**Results table: defect formation energy, outward shift of the neighbours and maximum shift of a host atom of point defects in crystals that contain silicon**

Calculated with PET-OMAD-S in UPET, the defect formation energy, outward shift of the neighbours and maximum shift of a host atom of 15 point defects in crystals that contain silicon are collected in the table below.

| crystal | crystal structure | defect | defect formation energy (eV) | mean outward shift of neighbours (Å) | max. shift of a host atom (Å) |
|---|---|---|---|---|---|
| NiPt3Si3Ge | Pm | Si-on-Ge antisite, cell of 32 atoms | −0.5 | −0.06 | 0.078 |
| HfTiSi4 | F222 | Ti-on-Hf antisite, cell of 36 atoms | −0.3 | −0.05 | 0.068 |
| PdPtSiGe | Pmc2_1 | Pt-on-Pd antisite, cell of 32 atoms | −0.2 | 0.01 | 0.032 |
| SiSn | R3m | Sn vacancy (site 5 of 5), cell of 29 atoms | 0.0 | −0.79 | 2.556 |
| Ti3WSi4 | Pmm2 | Si-on-W antisite, cell of 32 atoms | 0.4 | −0.02 | 0.165 |
| Si3GeC2 | Pmm2 | Si vacancy (site 2 of 4), cell of 23 atoms | 0.9 | 0.24 | 0.364 |
| HfSiC2 | P3m1 | Si-on-C antisite (next to 1 Hf and 3 Si), cell of 32 atoms | 1.3 | 0.27 | 0.481 |
| MgIr2Si | Heusler | Si-on-Ir antisite, cell of 32 atoms | 2.2 | 0.04 | 0.077 |
| W2MoSi4Ge2 | Cm | Si vacancy (next to 2 Ge, 3 Si and 5 W), cell of 26 atoms | 2.3 | −0.03 | 0.156 |
| Si6GeSn | Pm | Sn vacancy, cell of 31 atoms | 2.3 | −0.45 | 0.645 |
| Si3Ge7 | R3m | Ge vacancy (site 6 of 7), cell of 29 atoms | 2.4 | −0.43 | 0.460 |
| Si8GeC7 | Pm | C vacancy (site 1 of 7), cell of 31 atoms | 2.9 | 0.02 | 0.326 |
| SiGeSn2 | P3m1 | Sn vacancy (next to 1 Ge and 3 Si), cell of 31 atoms | 3.0 | −0.39 | 0.492 |
| Pt4SiGe | C2/m | Si vacancy, cell of 23 atoms | 3.4 | −0.04 | 0.068 |
| ZrTaIr2Si2 | Pmn2_1 | Zr-on-Si antisite (next to 4 Ir, 2 Ta and 3 Zr), cell of 24 atoms | 3.7 | 0.11 | 0.160 |

Sorting by defect formation energy does not bring the maximum shifts of a host atom into any recognisable pattern. Of all entries, the Zr-on-Si antisite in ZrTaIr2Si2 has the highest defect formation energy at 3.7 eV, while the Si-on-Ge antisite in NiPt3Si3Ge has the lowest at −0.5 eV. Energies are for neutral defects, with the pure elements as the source and sink of atoms.